**Data on crystals that contain germanium: mean nearest-neighbour distance, maximum zone-centre phonon frequency without LO shift and density**

Calculations with rigid-ion Morse in LAMMPS 22 Jul 2025 gave the mean nearest-neighbour distance, maximum zone-centre phonon frequency without LO shift and density listed here for 10 crystals that contain germanium. Mean atomic masses come from the formulas, not from the calculations. The calculations do not settle which of these crystals can actually be made. Some of them exist only on paper.

```
crystal     structure  mean nearest-neighbour distance (Å)  mean atomic mass (u)  max. phonon at Γ, no LO shift (cm⁻¹)  density (g/cm³)
GeO2           P6_222                               1.7146                  34.9                                1048.0             3.39
TiGe2O6          C222                               1.7220                  32.1                                1038.3             3.00
TiSi2GeO8        Imm2                               1.8357                  25.4                                1003.9             4.60
Zr3GeO8            Cm                               1.9843                  39.5                                 980.3             4.95
MgGe3O7            C2                               1.7566                  32.2                                 958.5             4.71
ZrGeO4         I4_1/a                               1.8151                  38.0                                 903.8             5.99
Sr2TiGeO6       Fm-3m                               2.0817                  39.2                                 879.3             5.59
Mg2GeSnO6        C2/m                               1.9752                  33.6                                 827.9             5.46
BaSr2Ge3O9     P4/mmm                               2.0783                  45.0                                 728.5             6.50
Ca6GeO8         Fm-3m                               2.1509                  29.4                                 682.2             3.51
```

Ca6GeO8 has the largest mean nearest-neighbour distance, 2.1509 Å, while GeO2 has the smallest, 1.7146 Å. Crystals with a larger mean nearest-neighbour distance mostly have a lower maximum zone-centre phonon frequency without LO shift. The tendency does not hold for TiSi2GeO8 and MgGe3O7. Although the mean nearest-neighbour distance of TiSi2GeO8, 1.8357 Å, is larger than that of MgGe3O7, 1.7566 Å, its maximum zone-centre phonon frequency without LO shift of 1003.9 cm⁻¹ is higher than the 958.5 cm⁻¹ of MgGe3O7.